Calculation of volume per atom, density and formation energy for crystals that contain barium

The volume per atom, density and formation energy of 10 crystals that contain barium have been calculated with HSE06, using the unnamed code. The results are collected in the following table.

\begin{tabular}{lrrr}
\hline
crystal & volume per atom (Å³) & density (g/cm³) & formation energy (eV/atom) \\
\hline
BaSn5 (P6/mmm) & 30.081 & 6.72 & -0.2801 \\
BaTiSe3 (P4mm) & 25.863 & 5.42 & -1.5964 \\
BaAu5 (P6/mmm) & 23.475 & 13.23 & -0.2962 \\
BaTiS3 (P4mm) & 22.395 & 4.17 & -1.8054 \\
Ba2LaRuO6 (R-3) & 15.521 & 6.53 & -2.4648 \\
Ba2ScRuO6 (Fm-3m) & 13.342 & 6.43 & -2.5816 \\
Ba3TiTa2O9 (P-3m1) & 13.329 & 8.02 & -3.0604 \\
BaTiO3 (P4mm) & 12.900 & 6.00 & -3.2346 \\
Ba2CaTi4PbO12 (Fmm2) & 12.455 & 6.04 & -3.0084 \\
BaZrAl2O6 (R32) & 10.770 & 5.84 & -2.9762 \\
\hline
\end{tabular}

The formation energy ranges from -3.2346 eV/atom for BaTiO3 to -0.2801 eV/atom for BaSn5. Crystals with a larger volume per atom tend to have a higher formation energy as well.

An exception is found in Ba3TiTa2O9 and BaZrAl2O6: the volume per atom of Ba3TiTa2O9 is larger (13.329 Å³ against 10.770 Å³), yet its formation energy is lower (-3.0604 eV/atom against -2.9762 eV/atom). A mean formation energy of -2.8877 eV/atom is found for the 6 crystals that contain oxygen, compared with -0.9945 eV/atom for the rest. The formation energy is seen to rise at every step of the series BaTiO3 -3.2346 eV/atom, BaTiS3 -1.8054 eV/atom, BaTiSe3 -1.5964 eV/atom, in which a single element is replaced by the next one down its group. Whether every one of these crystals can be made cannot be determined from such calculations. Some are known only on paper.